### Calculated effective hole mass, effective electron mass and density for crystals that contain aluminium

Calculations with PBE in VASP 6.6.1 were carried out for 9 crystals that contain aluminium, and the resulting effective hole mass, effective electron mass and density are collected in the table. No calculation is needed for the mean atomic mass, which is fixed by the formula of each crystal.

| crystal | structure | hole mass (mₑ) | electron mass (mₑ) | density (g/cm³) | mean atomic mass (u) |
|---|---|---|---|---|---|
| Al2GaN3 | P6_3mc | 0.799 | 0.253 | 4.17 | 27.62 |
| Li2AlAgN2 | Pmn2_1 | 1.761 | 0.322 | 4.56 | 29.46 |
| Zn6Al3GaO12 | Pm | 1.179 | 0.244 | 5.01 | 33.41 |
| YScAlN3 | C2/m | 0.424 | 0.295 | 4.82 | 33.81 |
| InAlN2 | Cm | 0.369 | 0.155 | 5.36 | 42.45 |
| AlGa3AsP3 | Cm | 0.207 | 0.119 | 3.90 | 50.50 |
| AlBiO3 | R3 | 1.593 | 1.399 | 7.49 | 56.79 |
| AlGa4As5 | Cm | 0.071 | 0.026 | 4.76 | 68.05 |
| Al3InSb3As | R3m | 0.133 | 0.141 | 4.42 | 79.50 |

In terms of effective electron mass, AlBiO3 comes out on top with 1.399 mₑ, and AlGa4As5 at the bottom with 0.026 mₑ. On the whole, effective hole mass increases along with effective electron mass: where the effective electron mass is larger, the effective hole mass is usually larger too. A counterexample is given by YScAlN3 and Zn6Al3GaO12. Although YScAlN3 has the larger effective electron mass (0.295 mₑ against 0.244 mₑ), a smaller effective hole mass is obtained for it (0.424 mₑ against 1.179 mₑ).